**Crystals of space group Pm: effective electron mass and density**

Below are 11 crystals of space group Pm with their effective electron mass and density. Each value was calculated in the unnamed code with PBEsol.

| crystal | electron mass (mₑ) | density (g/cm³) |
|---|---|---|
| BiSbAsPO8 | 0.88 | 5.551 |
| ZrSi3Ge2N8 | 0.56 | 4.270 |
| Hf2GeN4 | 0.41 | 7.850 |
| HfSiGe2O8 | 0.40 | 6.796 |
| ZrHfTi2S8 | 0.39 | 4.727 |
| Y3AlN4 | 0.34 | 4.727 |
| Al5InAs3P3 | 0.32 | 3.507 |
| HfSn2N4 | 0.22 | 6.950 |
| Mg3CdTe4 | 0.15 | 4.301 |
| GeSn2N4 | 0.14 | 5.848 |
| Cd4SeS3 | 0.10 | 5.082 |

The effective electron mass does not follow the density in any clear way in these data. 4 crystals in the table contain hafnium. Their mean density is 6.581 g/cm³, against 4.755 g/cm³ for the rest. A similar density does not mean a similar effective electron mass. ZrSi3Ge2N8 and Mg3CdTe4 have 4.270 g/cm³ and 4.301 g/cm³, but 0.56 mₑ and 0.15 mₑ.